## The Poisson's ratio, transverse speed of sound and formation energy of crystals that contain lead

Calculations with MACE-MPA-0+D3(BJ), carried out in MACE, provide the Poisson's ratio, transverse speed of sound and formation energy of the 8 crystals that contain lead listed in the table below.

```
crystal               Poisson's ratio  transverse speed of sound (km/s)  formation energy (eV/atom)
TiPbBi2O6 (R3)                  0.413                              1.31                       −1.90
Si3Pb3N8 (P-6)                  0.320                              2.13                       −0.07
Cs2Pb2BrCl5 (I4/mmm)            0.305                              1.58                       −1.70
Si5PbN8 (R-3m)                  0.209                              5.55                       −0.60
Cs2Pb2Br3Cl3 (Fmmm)             0.312                              1.49                       −1.64
Ba2TiPbO6 (Amm2)                0.261                              2.79                       −2.60
Cs2Pb2Br5Cl (I4/mmm)            0.322                              1.40                       −1.58
Sr2SnPbO6 (Fm-3m)               0.285                              3.16                       −2.16
```

The highest transverse speed of sound in the table belongs to Si5PbN8, at 5.55 km/s, while the lowest is that of TiPbBi2O6, at 1.31 km/s. In most cases, a higher Poisson's ratio is accompanied by a lower transverse speed of sound. Si3Pb3N8 departs from this tendency: its Poisson's ratio is higher than that of Cs2Pb2BrCl5 (0.320 against 0.305), yet its transverse speed of sound is higher (2.13 km/s against 1.58 km/s). Separating the 3 crystals that contain chlorine from the remainder gives mean values of the transverse speed of sound of 1.49 km/s and 2.99 km/s, respectively.